**Band gap and electron affinity of films that contain oxygen**

The table lists band gap and electron affinity for 7 films that contain oxygen. All values were calculated with PBE+D3 in CP2K.

| crystal | crystal structure | film | band gap (eV) | electron affinity (eV) |
|---|---|---|---|---|
| Al2O3(100) | C2/m | 5.8 Å | 4.313 | 2.66 |
| LaLuO3(11-20) | P3m1 | 7.5 Å | 2.778 | 1.28 |
| AlNO4(100) | P2_1 | 11.6 Å | 1.869 | 5.72 |
| Bi2SO2(100) | I4/mmm | 3.8 Å | 1.561 | 3.55 |
| SnO2(0001) | P3_221 | 6.3 Å | 1.372 | 6.25 |
| LaCuSeO(100) | P4/nmm | 4.1 Å | 1.196 | 2.86 |
| GeSnO4(010) | Cmmm | 6.6 Å | 1.064 | 6.60 |

Of all crystals listed, Al2O3(100) has the largest band gap (4.313 eV) and GeSnO4(010) the smallest (1.064 eV). Where the band gap is larger, the electron affinity is mostly smaller. Compare AlNO4(100) with LaCuSeO(100). The band gap is 1.869 eV for AlNO4(100) and 1.196 eV for LaCuSeO(100). The electron affinity is 5.72 eV for AlNO4(100) and 2.86 eV for LaCuSeO(100), so AlNO4(100) has the larger electron affinity despite its larger band gap.